Results for crystals that contain platinum: volume per atom and density

The volume per atom and density of 12 crystals that contain platinum are listed below. They were computed with VASP, using PBE. The mean atomic mass depends only on the formula, not on the calculations.

| crystal | structure | mean atomic mass (u) | volume per atom (Å³) | density (g/cm³) |
|---|---|---|---|---|
| Pd3PtSe4 | F-43m | 104 | 39.8 | 4.3 |
| K2Be2Pt | P6/mmm | 58 | 32.6 | 3.0 |
| PtGe | P4/nmm | 134 | 22.6 | 9.8 |
| PtMo2Te2 | P-3m1 | 128 | 22.2 | 9.6 |
| HgPtSeF3 | P1 | 89 | 20.8 | 7.1 |
| Pt3WTe | P1 | 179 | 20.1 | 14.8 |
| Ti4Pt3 | Pm-3m | 111 | 19.3 | 9.5 |
| YPt2 | cubic Laves | 160 | 18.9 | 14.0 |
| ScTl2PtN3 | P1 | 99 | 16.6 | 9.9 |
| Au7Pt9 | Fmm2 | 196 | 16.5 | 19.7 |
| FePt4 | R-3m | 167 | 15.3 | 18.2 |
| CuPt | R-3m | 129 | 14.0 | 15.3 |

At the top of the range in volume per atom stands Pd3PtSe4, with 39.8 Å³. At the bottom stands CuPt, with 14.0 Å³. As a tendency, the density is lower in crystals whose volume per atom is larger. This does not hold for every pair. Compare PtGe with HgPtSeF3. The volume per atom is larger for PtGe (22.6 Å³) than for HgPtSeF3 (20.8 Å³). Still, the density of PtGe is higher, at 9.8 g/cm³ against 7.1 g/cm³. The atoms of PtGe are heavier on average than those of HgPtSeF3, at 134 u against 89 u. This outweighs the larger volume per atom of PtGe. So PtGe is the denser crystal. Compare ScTl2PtN3 with Au7Pt9. Their values of volume per atom are close, at 16.6 Å³ and 16.5 Å³. Their values of density are not: 9.9 g/cm³ and 19.7 g/cm³.